## Calculated maximum gap near the Fermi level and distance to the site's neighbours of point defects in crystals that contain germanium

Calculations with GFN1-xTB in tblite 0.8.0 gave the maximum gap near the Fermi level and distance to the site's neighbours of the 8 point defects in crystals that contain germanium in this table.

| crystal | crystal structure | defect | max. gap near the Fermi level (eV) | mean distance to neighbours (Å) |
|---|---|---|---|---|
| Si2Ge3 | R3m | 5.56% P | 0.3 | 2.4657 |
| Si3Ge7 | R3m | Ga-doped, cell of 30 atoms | 0.3 | 2.5458 |
| Si5Ge3 | P-43m | As-doped, cell of 64 atoms | 0.3 | 2.4826 |
| SiGe | Cm | P-doped, cell of 30 atoms | 0.4 | 2.4229 |
| Si7Ge3 | Cm | Sb-doped, cell of 30 atoms | 0.4 | 2.6380 |
| GeSiC2 | R3m | Ga-doped, cell of 28 atoms | 0.7 | 2.1189 |
| GeC | P6_3mc | Bi-doped, −2% biaxial strain in the (0001) plane, cell of 32 atoms | 1.1 | 2.2479 |
| Si5GeN8 | R-3m | Ga-doped, cell of 28 atoms | 1.8 | 2.0620 |

Sb-doped Si7Ge3 has the largest distance to the site's neighbours in the table, 2.6380 Å. Ga-doped Si5GeN8 has the smallest distance to the site's neighbours, 2.0620 Å. As a tendency, the distance to the site's neighbours is smaller where the maximum gap near the Fermi level is larger. The tendency does not hold for Sb-doped Si7Ge3 against Si2Ge3 with 5.56% P. With a maximum gap near the Fermi level of 0.4 eV against 0.3 eV, Sb-doped Si7Ge3 still has a distance to the site's neighbours of 2.6380 Å, which is larger than the 2.4657 Å of Si2Ge3 with 5.56% P.